**Formation energy, minimum direct gap and mean nearest-neighbour distance of crystals that contain zinc**

The values of formation energy, minimum direct gap and mean nearest-neighbour distance in this table are calculated, not measured. They come from HSE06 runs in VASP for 8 crystals that contain zinc. The calculations say nothing about whether these crystals can be made. Some have only been computed.

```
crystal             formation energy (eV/atom)  minimum direct gap (eV)  mean nearest-neighbour distance (Å)
Zn3Hg2Se4S (R3m)                         −0.62                     0.93                               2.4706
ZnSnO3 (I4/mcm)                          −1.27                     2.23                               2.0559
MgZn3Cd2S6 (P31m)                        −0.95                     2.94                               2.3918
MgZnSe2 (I-42d)                          −1.13                     2.99                               2.4990
ZnS (P4_2/mnm)                           −0.90                     3.44                               2.3202
ZnAgPO4 (I-4)                            −1.77                     4.41                               1.7198
Ta2ZnO6 (P4_2/mnm)                       −2.67                     4.43                               1.9906
ZnCN2 (R-3m)                             −0.05                     4.70                               1.4653
```

Where the minimum direct gap is larger, the mean nearest-neighbour distance is mostly smaller. Compare MgZnSe2 with ZnSnO3. The minimum direct gap of MgZnSe2 is larger, at 2.99 eV versus 2.23 eV. Its mean nearest-neighbour distance, at 2.4990 Å versus 2.0559 Å, is larger all the same. The largest mean nearest-neighbour distance here is 2.4990 Å, for MgZnSe2. The smallest is 1.4653 Å, for ZnCN2.